## Defect formation energy and density of states near the Fermi level across hydrogen interstitials

Here are 8 hydrogen interstitials with their defect formation energy and density of states near the Fermi level. These values come from r2SCAN calculations run in GPAW.

```
crystal   crystal structure                            defect  defect formation energy (eV)  DOS within 0.4 eV of the Fermi level (states/eV per atom)
Na2H              CdI2 type  H interstitial, cell of 28 atoms                          -0.1                                                       0.16
MgHfB4                 Pmmm  H interstitial, cell of 25 atoms                           1.2                                                       0.18
BaAlGe                P-6m2  H interstitial, cell of 25 atoms                          -0.8                                                       0.39
Zr2HfCN2               P3m1  H interstitial, cell of 25 atoms                           1.5                                                       0.28
Ru                      fcc  H interstitial, cell of 28 atoms                           0.2                                                       0.96
CaN2                 I4/mmm  H interstitial, cell of 25 atoms                           0.8                                                       0.44
CrO2               P4_2/mnm  H interstitial, cell of 25 atoms                          -1.1                                                       0.25
Hf2Ta3C5               R-3m  H interstitial, cell of 31 atoms                           1.3                                                       0.23
```

The density of states near the Fermi level ranges from 0.16 states/eV per atom for the H interstitial in Na2H up to 0.96 states/eV per atom for the H interstitial in Ru. Density of states near the Fermi level and defect formation energy don't seem to be connected in any obvious way here. For clarity: the defects carry no charge, and the energies assume atoms are exchanged with the pure elements.